### Calculated work function and mean nearest-neighbour distance across films with (100) faces

The table below lists the work function and mean nearest-neighbour distance of 8 films with (100) faces, all calculated with PBE in VASP.

| crystal | crystal structure | film | work function (eV) | mean nearest-neighbour distance (Å) |
|---|---|---|---|---|
| InAg(100) | C2/m | 12.2 Å | 4.056 | 2.970 |
| Au3Pd(100) | C2/m | 9.4 Å | 5.200 | 2.859 |
| YPd2Sb2(100) | P4/nmm | 4.5 Å | 3.978 | 2.713 |
| CuAu2Pt3(100) | C2/m | 4.3 Å | 5.422 | 2.701 |
| W3Mo2(100) | C2/m | 19.5 Å | 4.301 | 2.677 |
| SmPtSi3(100) | I4mm | 4.3 Å | 4.295 | 2.576 |
| TiNiSi(100) | Pnma | 6.2 Å | 4.601 | 2.358 |
| Nb3W3Se2O10(100) | – | 11 Å, Se at the surface | 4.552 | 2.074 |

The table spans mean nearest-neighbour distance values from 2.074 Å for Nb3W3Se2O10(100) up to 2.970 Å for InAg(100). In this table, work function and mean nearest-neighbour distance show no clear relation to each other.